Point defects in crystals that contain fluorine, calculated maximum gap near the Fermi level and maximum atomic spin moment

Listed below are the maximum gap near the Fermi level and maximum atomic spin moment of 6 point defects in crystals that contain fluorine. All values were obtained from calculations with PW91 in SIESTA. Relaxation of the crystal structures had been carried out with PBEsol in advance.

| crystal | crystal structure | defect | max. gap near the Fermi level (eV) | max. spin moment of an atom (μB) |
|---|---|---|---|---|
| CaF2 | Pnma | Ca vacancy, cell of 23 atoms | 7.97 | 0.3 |
| SrCaF4 | P4/mmm | Sr vacancy, cell of 47 atoms | 7.07 | 0.2 |
| LiF | wurtzite | O-doped, cell of 36 atoms | 5.11 | 0.9 |
| KSrCO3F | P-6m2 | N-doped, cell of 42 atoms | 2.99 | 0.8 |
| Cs2PtF6 | Fm-3m | F vacancy, cell of 35 atoms | 1.11 | 0.6 |
| VF2 | P4_2/mnm | H-doped, +0.5% biaxial strain in the (001) plane, cell of 24 atoms | 0.66 | 2.7 |

For most entries, a larger maximum atomic spin moment is accompanied by a smaller maximum gap near the Fermi level. An exception is found in O-doped LiF and the F vacancy in Cs2PtF6: O-doped LiF has the larger maximum atomic spin moment of the two (0.9 μB against 0.6 μB), yet its maximum gap near the Fermi level is larger than that of the F vacancy in Cs2PtF6 (5.11 eV against 1.11 eV). The largest maximum atomic spin moment in the table is found for H-doped VF2 (2.7 μB), the smallest for the Sr vacancy in SrCaF4 (0.2 μB).